This table contains 12 crystals of space group R-3m. Their volume per atom, Fermi velocity and density of states near the Fermi level were not taken from experiment but calculated with LDA in GPAW.

```json
[
  {"crystal": "MgSn", "volume per atom (Å³)": 22.8, "mean Fermi velocity (×10⁵ m/s)": 12.66, "DOS within 0.2 eV of the Fermi level (states/eV per atom)": 0.32},
  {"crystal": "AlCu", "volume per atom (Å³)": 12.9, "mean Fermi velocity (×10⁵ m/s)": 9.47, "DOS within 0.2 eV of the Fermi level (states/eV per atom)": 0.32},
  {"crystal": "PbC", "volume per atom (Å³)": 20.0, "mean Fermi velocity (×10⁵ m/s)": 7.73, "DOS within 0.2 eV of the Fermi level (states/eV per atom)": 0.34},
  {"crystal": "TaMoC2", "volume per atom (Å³)": 10.3, "mean Fermi velocity (×10⁵ m/s)": 5.98, "DOS within 0.2 eV of the Fermi level (states/eV per atom)": 0.42},
  {"crystal": "TlPb", "volume per atom (Å³)": 27.9, "mean Fermi velocity (×10⁵ m/s)": 11.72, "DOS within 0.2 eV of the Fermi level (states/eV per atom)": 0.44},
  {"crystal": "TaS2", "volume per atom (Å³)": 18.5, "mean Fermi velocity (×10⁵ m/s)": 5.52, "DOS within 0.2 eV of the Fermi level (states/eV per atom)": 0.47},
  {"crystal": "TaSe2", "volume per atom (Å³)": 20.8, "mean Fermi velocity (×10⁵ m/s)": 5.51, "DOS within 0.2 eV of the Fermi level (states/eV per atom)": 0.51},
  {"crystal": "GaBi", "volume per atom (Å³)": 24.7, "mean Fermi velocity (×10⁵ m/s)": 11.92, "DOS within 0.2 eV of the Fermi level (states/eV per atom)": 0.53},
  {"crystal": "W2N", "volume per atom (Å³)": 11.7, "mean Fermi velocity (×10⁵ m/s)": 4.16, "DOS within 0.2 eV of the Fermi level (states/eV per atom)": 0.54},
  {"crystal": "Mo2N", "volume per atom (Å³)": 11.5, "mean Fermi velocity (×10⁵ m/s)": 4.20, "DOS within 0.2 eV of the Fermi level (states/eV per atom)": 0.56},
  {"crystal": "TaTe2", "volume per atom (Å³)": 25.2, "mean Fermi velocity (×10⁵ m/s)": 5.01, "DOS within 0.2 eV of the Fermi level (states/eV per atom)": 0.63},
  {"crystal": "FeW3", "volume per atom (Å³)": 14.3, "mean Fermi velocity (×10⁵ m/s)": 4.45, "DOS within 0.2 eV of the Fermi level (states/eV per atom)": 0.85}
]
```

The series TaS2 0.47 states/eV per atom, TaSe2 0.51 states/eV per atom, TaTe2 0.63 states/eV per atom differs only in one element, taken from successive periods of the same group. The density of states near the Fermi level becomes larger at every step. The Fermi velocity and the density of states near the Fermi level largely run in opposite directions: the higher the density of states near the Fermi level, the lower the Fermi velocity in most cases. Against this tendency, the Fermi velocity of GaBi (11.92 ×10⁵ m/s) is higher than that of TaMoC2 (5.98 ×10⁵ m/s), even though the density of states near the Fermi level of GaBi (0.53 states/eV per atom) is higher than that of TaMoC2 (0.42 states/eV per atom). The density of states near the Fermi level of GaBi is 0.53 states/eV per atom and that of W2N is 0.54 states/eV per atom, so the two are close in this respect. Their Fermi velocity, however, is 11.92 ×10⁵ m/s and 4.16 ×10⁵ m/s respectively.